Computed density, Poisson's ratio and bulk modulus for crystals of four elements

The table lists the density, Poisson's ratio and bulk modulus of 10 crystals of four elements, which we calculate with SevenNet-0 in SevenNet.

```json
[
  {"crystal": "KNaSb2O6 (R3)", "density (g/cm³)": 4.3, "Poisson's ratio": 0.22, "bulk modulus (GPa)": 38.27},
  {"crystal": "Al4Bi2SbP (P3m1)", "density (g/cm³)": 4.9, "Poisson's ratio": 0.34, "bulk modulus (GPa)": 46.66},
  {"crystal": "Ga6Sb2AsP3 (Pm)", "density (g/cm³)": 4.8, "Poisson's ratio": 0.32, "bulk modulus (GPa)": 56.33},
  {"crystal": "Ba3Sr2CaO6 (P-62m)", "density (g/cm³)": 5.3, "Poisson's ratio": 0.31, "bulk modulus (GPa)": 71.95},
  {"crystal": "HfTiPb2O6 (P4mm)", "density (g/cm³)": 8.8, "Poisson's ratio": 0.31, "bulk modulus (GPa)": 100.00},
  {"crystal": "Y2AlInO6 (R3)", "density (g/cm³)": 5.5, "Poisson's ratio": 0.29, "bulk modulus (GPa)": 127.21},
  {"crystal": "Cu4SiSnO8 (C2/m)", "density (g/cm³)": 5.8, "Poisson's ratio": 0.38, "bulk modulus (GPa)": 134.87},
  {"crystal": "PtRuSiGe (Pmn2_1)", "density (g/cm³)": 10.8, "Poisson's ratio": 0.39, "bulk modulus (GPa)": 138.90},
  {"crystal": "TaVSi2Ge2 (C2)", "density (g/cm³)": 8.1, "Poisson's ratio": 0.34, "bulk modulus (GPa)": 160.94},
  {"crystal": "Hf2GeSnO8 (Pmmn)", "density (g/cm³)": 7.8, "Poisson's ratio": 0.29, "bulk modulus (GPa)": 185.48}
]
```

The bulk modulus mostly increases along with the density: a higher density usually comes with a higher bulk modulus. The tendency does not hold for HfTiPb2O6 and Cu4SiSnO8. With a density of 8.8 g/cm³, HfTiPb2O6 exceeds Cu4SiSnO8 (5.8 g/cm³) in this respect, but its bulk modulus of 100.00 GPa is lower than that of Cu4SiSnO8, which is 134.87 GPa. The highest density belongs to PtRuSiGe, with 10.8 g/cm³. At the other end, the density of KNaSb2O6 is lowest, with 4.3 g/cm³.